Collected below are the formation energy and lattice parameter a of 15 crystals of the Cu3Au type, obtained from PBE calculations carried out with CP2K.

| crystal | formation energy (eV/atom) | a (Å) |
|---|---|---|
| Ag3Ru | 0.5693 | 4.081 |
| Li3Sc | 0.2617 | 4.428 |
| Cr3Ge | 0.2164 | 3.662 |
| Nb3Pb | 0.2047 | 4.291 |
| Ni3Ir | 0.0467 | 3.622 |
| Al3Ag | 0.0382 | 4.077 |
| Rh3Ir | 0.0016 | 3.844 |
| RhIr3 | 0.0012 | 3.856 |
| Ni3Sn | -0.0672 | 3.759 |
| PtMo3 | -0.1007 | 3.978 |
| Cu3Pt | -0.1268 | 3.737 |
| ZnPt3 | -0.3128 | 3.933 |
| LaTl3 | -0.3418 | 4.928 |
| Pd3Sn | -0.4297 | 4.067 |
| HfIr3 | -0.7948 | 3.958 |

Ordering the crystals by formation energy does not bring any clear order into their values of lattice parameter a.